Crystals with the cubic perovskite structure, calculated minimum optical phonon frequency, maximum zone-centre phonon frequency without LO shift and volume per atom

For 6 crystals with the cubic perovskite structure, the minimum optical phonon frequency, maximum zone-centre phonon frequency without LO shift and volume per atom were calculated with PET-OMat-S, using UPET 0.3.1. The values are given in the table below. It should be noted that the mean atomic mass is taken from the formula rather than from the calculations.

```
crystal  mean atomic mass (u)  min. optical phonon at Γ (cm⁻¹)  max. phonon at Γ, no LO shift (cm⁻¹)  volume per atom (Å³)
NdNiO3                   50.2                            46.94                                658.87                  11.2
FeBiTe3                 129.5                          -101.75                                218.06                  26.8
PbZrO3                   69.3                          -128.39                                516.99                  14.7
CaZrO3                   35.9                          -169.70                                580.79                  14.2
YVO3                     37.6                          -174.05                                732.53                  11.8
MgSnO3                   38.2                          -251.06                                753.34                  13.1
```

FeBiTe3 is found to have the largest volume per atom in the table (26.8 Å³), while NdNiO3 has the smallest (11.2 Å³). Crystals with a higher maximum zone-centre phonon frequency without LO shift mostly have a smaller volume per atom. This does not hold for MgSnO3 and NdNiO3. The maximum zone-centre phonon frequency without LO shift of MgSnO3 is higher (753.34 cm⁻¹ against 658.87 cm⁻¹), but its volume per atom is larger (13.1 Å³ against 11.2 Å³).

Negative values in the phonon table denote imaginary frequencies. Such frequencies indicate that the structure is not stable in this form.